# Calculated minimum direct gap and formation energy for crystals of space group Cm

Below are 10 crystals of space group Cm. For each one, the table gives minimum direct gap and formation energy. The values come from rVV10 calculations in the unnamed code. Not all of these crystals need to exist in practice. Calculations like these do not settle that, and some are only on paper.

| crystal | minimum direct gap (eV) | formation energy (eV/atom) |
|---|---|---|
| Zr2Hf3SeS9 | 0.9 | −1.658 |
| SnPbO2 | 1.5 | −1.270 |
| ScBN2 | 0.3 | −1.094 |
| Zr3HfSe12 | 0.4 | −1.009 |
| AlBN2 | 1.3 | −0.842 |
| Sn3Pb3Te3SeS2 | 0.3 | −0.462 |
| Ge7SnS8 | 1.3 | −0.456 |
| ScBiSb2Te6 | 0.6 | −0.400 |
| W4Te5S3 | 1.0 | −0.289 |
| W3Te5O | 0.8 | −0.220 |

The formation energy ranges from −1.658 eV/atom for Zr2Hf3SeS9 to −0.220 eV/atom for W3Te5O. Knowing the minimum direct gap of a crystal here does not help to guess its formation energy.